**Crystals of space group P2/m that contain copper: calculated band gap, lattice parameter b and lattice parameter c**

In the table, calculated values of the band gap, lattice parameter b and lattice parameter c are given for 12 crystals of space group P2/m that contain copper. The calculations were performed with VASP at the LDA level.

```
crystal    band gap (eV)  b (Å)  c (Å)
Ni3CuPt2           0.000   2.62  6.255
Ni2Cu5Pt3          0.000   2.67  7.380
Ni2Cu3Au3          0.000   2.72  8.847
Al5Cu              0.000   2.79  6.653
Al3Cu2Ag           0.000   2.80  6.686
AlInCu2O4          1.258   3.03  5.914
GaInCu2O4          0.751   3.10  5.965
ScInCu2O4          1.541   3.22  5.953
LaYCu2O4           2.200   3.63  6.317
CuSbCl4            0.823   3.70  6.159
CuSbBr4            0.740   3.85  6.598
CuSbI4             0.404   4.09  7.177
```

Where the lattice parameter c is larger, the band gap is mostly smaller. A departure from this tendency is seen for LaYCu2O4 and GaInCu2O4. Although the lattice parameter c of LaYCu2O4 (6.317 Å) is larger than that of GaInCu2O4 (5.965 Å), its band gap is larger, at 2.200 eV against 0.751 eV.

A pair with closely matching lattice parameters c is formed by Ni3CuPt2 (6.255 Å) and LaYCu2O4 (6.317 Å). Their band gaps are nevertheless clearly apart, at 0.000 eV and 2.200 eV. The mean band gap is 1.438 eV for the 4 crystals that contain oxygen and 0.246 eV for those that do not.